Here we look at 10 films with (101) faces that contain molybdenum. Their surface energy, work function and density of states near the Fermi level, as listed below, are results of calculations with r2SCAN, performed in VASP 6.6.1.

```
crystal         crystal structure    film  surface energy (J/m²)  work function (eV)  DOS within 0.2 eV of the Fermi level (states/eV per atom)
Ni4Mo(101)                   I4/m   6.0 Å                  3.015                4.78                                                      1.234
VMo4Si2Ge(101)             I4/mcm   4.3 Å                  2.072                4.45                                                      0.553
TiNb2Mo3(101)              P4/mmm  12.0 Å                  2.828                3.62                                                      1.036
Ta5W4Mo(101)               P4/mmm  12.6 Å                  3.555                4.00                                                      0.687
Ta2Mo5(101)                I4/mmm   9.4 Å                  3.596                3.67                                                      0.967
Ti2MoGe2(101)              P4/mbm  12.3 Å                  2.189                4.00                                                      0.587
TaMoN(101)                 P4/nmm   5.7 Å                  3.429                4.55                                                      0.688
NiMo2(101)                 I4/mcm   9.2 Å                  2.864                4.57                                                      1.140
WMo8(101)                  I4/mmm   8.9 Å                  3.445                3.83                                                      0.818
Ta3WMo2(101)               P4/mmm  12.1 Å                  3.353                3.83                                                      0.853
```

In this table, density of states near the Fermi level and surface energy show no clear relation to each other. Among these crystals, the density of states near the Fermi level is highest for Ni4Mo(101) and lowest for VMo4Si2Ge(101), with values of 1.234 states/eV per atom and 0.553 states/eV per atom respectively.